### Calculated mean nearest-neighbour distances of crystals that contain titanium

The data cover 17 crystals that contain titanium. Their mean nearest-neighbour distances were computed in LAMMPS 22 Jul 2025 at the rigid-ion Morse level. The column with the mean atomic mass comes from the formula alone. Some crystals in this list exist only on paper. The calculations do not show whether they can be made.

| crystal | structure | mean nearest-neighbour distance (Å) | mean atomic mass (u) |
|---|---|---|---|
| Zr2TiO6 | Immm | 2.1650 | 36 |
| Ba3ZrTi2O9 | Cmmm | 2.1619 | 50 |
| Ba4ZrTi3O12 | Im-3m | 2.1607 | 49 |
| BaSrTiSnO6 | P4mm | 2.1509 | 49 |
| BaSrTi2O6 | Fm-3m | 2.1465 | 42 |
| Sr7CaTi8O24 | Pm-3m | 2.1164 | 36 |
| Mg2ZrTiO6 | Fm-3m | 2.1067 | 28 |
| Sr2CaTi2O7 | I4mm | 2.0877 | 35 |
| CaTiO3 | R-3 | 1.9908 | 27 |
| ZrTiO4 | P2_1/c | 1.9703 | 34 |
| Li2TiO3 | Immm | 1.9702 | 18 |
| Li2TiCoO4 | P-1 | 1.9642 | 23 |
| Li2TiO3 | C2/c | 1.9627 | 18 |
| ZrTiO4 | P2/c | 1.9373 | 34 |
| TiGeSn2O8 | P-1 | 1.9356 | 40 |
| TiNi2O4 | spinel | 1.8828 | 33 |
| TiSiO4 | I-4m2 | 1.8430 | 23 |

The largest mean nearest-neighbour distance in the table belongs to Zr2TiO6, at 2.1650 Å. The smallest belongs to TiSiO4, at 1.8430 Å. A larger mean nearest-neighbour distance tends to go with a higher mean atomic mass. The rule does not hold for every pair. Mg2ZrTiO6 and TiGeSn2O8 go against this tendency. Mg2ZrTiO6 has the larger mean nearest-neighbour distance of the two (2.1067 Å against 1.9356 Å). Yet its mean atomic mass is lower (28 u against 40 u). Likewise, Li2TiO3 (Immm) runs against the tendency when compared with TiNi2O4. Its mean nearest-neighbour distance of 1.9702 Å is larger than the 1.8828 Å of TiNi2O4. Its mean atomic mass of 18 u is lower than the 33 u of TiNi2O4. The mean nearest-neighbour distance is almost equal for ZrTiO4 (P2_1/c) (1.9703 Å) and Li2TiO3 (C2/c) (1.9627 Å). The mean atomic mass is 34 u for ZrTiO4 (P2_1/c) and 18 u for Li2TiO3 (C2/c).